## Table of electron affinity, minimum direct gap and ionisation energy for films that contain selenium

This entry recorded the electron affinity, minimum direct gap and ionisation energy of 10 films that contain selenium. All values were calculated at the LAK level with VASP. The geometries used here came from an earlier relaxation with PBE.

```
crystal           crystal structure   film  electron affinity (eV)  minimum direct gap (eV)  ionisation energy (eV)
LaSbSe2O(100)                P4/nmm  8.1 Å                     4.1                      1.1                   5.221
CdSe(110)               zinc blende  6.6 Å                     4.1                      1.9                   5.986
InAgSe2(110)                  I-42d  4.4 Å                     3.9                      2.3                   6.133
Cd3Se2S(110)                 Cmc2_1  4.2 Å                     3.7                      2.6                   6.298
SnPbTeSe(11-20)                 R3m  8.9 Å                     3.6                      1.2                   4.732
Mg4CdSe5(11-20)                 R3m  8.5 Å                     3.5                      2.9                   6.418
Zn3Cd2TeSe4(100)               Imm2  4.2 Å                     3.4                      2.4                   5.809
Pb3TeSe2(100)                  Immm  4.5 Å                     3.4                      1.4                   4.679
SnPb2Se2S(11-20)               P3m1  8.6 Å                     3.3                      1.5                   4.585
SrSnSe2(11-20)                 R-3m  8.8 Å                     2.3                      1.9                   4.186
```

Mg4CdSe5(11-20) showed the largest minimum direct gap in the table (2.9 eV), while the smallest minimum direct gap, 1.1 eV, was found for LaSbSe2O(100). Crystals with a higher ionisation energy tended to have a larger minimum direct gap as well. Not every crystal followed this tendency. LaSbSe2O(100), with an ionisation energy of 5.221 eV, had a higher ionisation energy than SrSnSe2(11-20) (4.186 eV), yet its minimum direct gap of 1.1 eV was smaller than the 1.9 eV of SrSnSe2(11-20). The tendency did not hold for SnPbTeSe(11-20) and SnPb2Se2S(11-20) either. Of the two, SnPbTeSe(11-20) had the higher ionisation energy (4.732 eV, against 4.585 eV for SnPb2Se2S(11-20)), and yet the minimum direct gap of SnPbTeSe(11-20), 1.2 eV, was smaller than the 1.5 eV of SnPb2Se2S(11-20). The 4 crystals that contain cadmium had a mean minimum direct gap of 2.5 eV, the others a mean of 1.6 eV.